Table of formation energy and minimum direct gap: crystals that contain caesium

For 10 crystals that contain caesium, the formation energy and minimum direct gap were calculated with PBE using Quantum ESPRESSO 7.5, and the table gives the results. Unlike the other columns, the mean atomic mass follows directly from the formula.

```
crystal       structure  formation energy (eV/atom)  minimum direct gap (eV)  mean atomic mass (u)
CsSrF3             R-3c                       -3.42                      6.3                 55.50
Cs2GeF6           Fm-3m                       -2.81                      6.0                 50.27
CsNaF2             R-3m                       -2.57                      5.5                 48.47
CsYWMoO8           P3m1                       -2.52                      4.2                 52.47
CsI           rock salt                       -1.69                      3.9                129.91
CsAuC2N2            R-3                       -0.14                      3.7                 63.65
Cs6ZnCdBr10       I-42m                       -1.63                      3.3                 98.57
CsPbICl2           Pmmm                       -1.40                      2.9                107.58
CsScSO             Pmm2                       -1.99                      1.4                 56.48
Cs2InSbBrCl5       I4mm                       -1.39                      0.9                 75.96
```

- The largest minimum direct gap in the table belongs to CsSrF3, at 6.3 eV, and the smallest to Cs2InSbBrCl5, at 0.9 eV.
- Crystals with a higher formation energy mostly have a smaller minimum direct gap.
- Compare CsAuC2N2 with CsScSO: the formation energy is -0.14 eV/atom against -1.99 eV/atom, while the minimum direct gap is 3.7 eV against 1.4 eV, so CsAuC2N2 has the larger minimum direct gap despite the higher formation energy.